# Lattice parameter c, mean nearest-neighbour distance and Drude plasma energy for a set of crystals of space group Pnnm

The table lists the lattice parameter c, mean nearest-neighbour distance and Drude plasma energy of 7 crystals of space group Pnnm, calculated with PBE in VASP.

\begin{tabular}{lrrr}
\hline
crystal & c (Å) & mean nearest-neighbour distance (Å) & Drude plasma energy (eV) \\
\hline
CuSe2 & 3.81 & 2.44 & 4.59 \\
AuSe2 & 3.94 & 2.46 & 4.09 \\
NiAs2 & 3.58 & 2.37 & 4.44 \\
CoSe2 & 3.64 & 2.40 & 3.45 \\
NiPb2 & 3.64 & 2.64 & 5.13 \\
NiP2 & 3.48 & 2.22 & 3.00 \\
NiSb2 & 3.90 & 2.56 & 5.12 \\
\hline
\end{tabular}

The Drude plasma energy ranges from 3.00 eV for NiP2 to 5.13 eV for NiPb2. Drude plasma energy and mean nearest-neighbour distance are positively correlated in this set: crystals whose Drude plasma energy is higher mostly have a larger mean nearest-neighbour distance. Compared with AuSe2, CuSe2 combines a higher Drude plasma energy (4.59 eV versus 4.09 eV) with a smaller mean nearest-neighbour distance (2.44 Å versus 2.46 Å), contrary to the tendency stated above. Replacing one element successively by those below it in its group raises the Drude plasma energy at each step (NiP2 3.00 eV, NiAs2 4.44 eV, NiSb2 5.12 eV).